Below you'll find effective electron mass and minimum direct gap of 7 crystals that contain aluminium, as calculated with rSCAN in VASP 6.6.1. The crystal structures had been relaxed with LDA before these calculations.

| crystal | structure | electron mass (mₑ) | minimum direct gap (eV) |
|---|---|---|---|
| La2ScAlO6 | P4/mmm | 0.6 | 3.413 |
| Al3Ga2As5 | R3m | 0.3 | 1.687 |
| Al3GaIn2N6 | P3m1 | 0.4 | 2.988 |
| Li5AlTeN2 | P4/mmm | 0.3 | 0.815 |
| Sc2Al3GaN6 | P3m1 | 0.5 | 2.341 |
| Y2Al3GaN6 | P3m1 | 0.4 | 1.664 |
| Al3In2As5 | R3m | 0.1 | 1.208 |

In general, a larger effective electron mass comes with a larger minimum direct gap in this table. An exception shows up with Li5AlTeN2, whose effective electron mass of 0.3 mₑ is larger than that of Al3In2As5 (0.1 mₑ). Its minimum direct gap, 0.815 eV, is nonetheless smaller than the 1.208 eV of Al3In2As5. La2ScAlO6 has the largest effective electron mass here (0.6 mₑ), and Al3In2As5 the smallest (0.1 mₑ).